# Table of density, volume per atom and band gap for crystals that contain rubidium

The table below lists density, volume per atom and band gap for 12 crystals that contain rubidium, calculated with PBE+D3(BJ) in CP2K 2026.2.

\begin{tabular}{lrrrr}
\hline
crystal & structure & density (g/cm³) & volume per atom (Å³) & band gap (eV) \\
\hline
RbF & rock salt & 3.8 & 23.014 & 5.57 \\
Rb2ClF & Pma2 & 2.9 & 31.732 & 4.71 \\
Rb2ClF & P4/mmm & 3.0 & 31.146 & 4.67 \\
RbMgF3 & cubic perovskite & 4.0 & 13.780 & 7.12 \\
RbCl & rock salt & 2.8 & 36.362 & 4.89 \\
RbCl & P6\_3/mmc & 2.2 & 45.067 & 4.56 \\
CsRbCl2 & P4/mmm & 3.6 & 33.390 & 4.90 \\
Rb2GeF6 & Fm-3m & 3.7 & 18.032 & 5.96 \\
Rb3Sb & Fm-3m & 3.7 & 42.428 & 0.60 \\
RbBr & rock salt & 3.3 & 41.297 & 4.25 \\
RbLaAsCl & R3m & 4.2 & 33.442 & 1.84 \\
RbH & rock salt & 2.7 & 26.283 & 2.91 \\
\hline
\end{tabular}

Of all entries, RbMgF3 shows the largest band gap (7.12 eV) and Rb3Sb the smallest (0.60 eV). On the whole, the band gap falls as the volume per atom rises: where the volume per atom is larger, the band gap is mostly smaller.

Compare RbCl (rock salt) and RbH: volume per atom 36.362 Å³ and 26.283 Å³, band gap 4.89 eV and 2.91 eV. Here the crystal with the larger volume per atom has the larger band gap, against the trend. For RbF 5.57 eV, RbCl (rock salt) 4.89 eV, RbBr 4.25 eV, only one element changes, moving down a group, and the band gap falls throughout.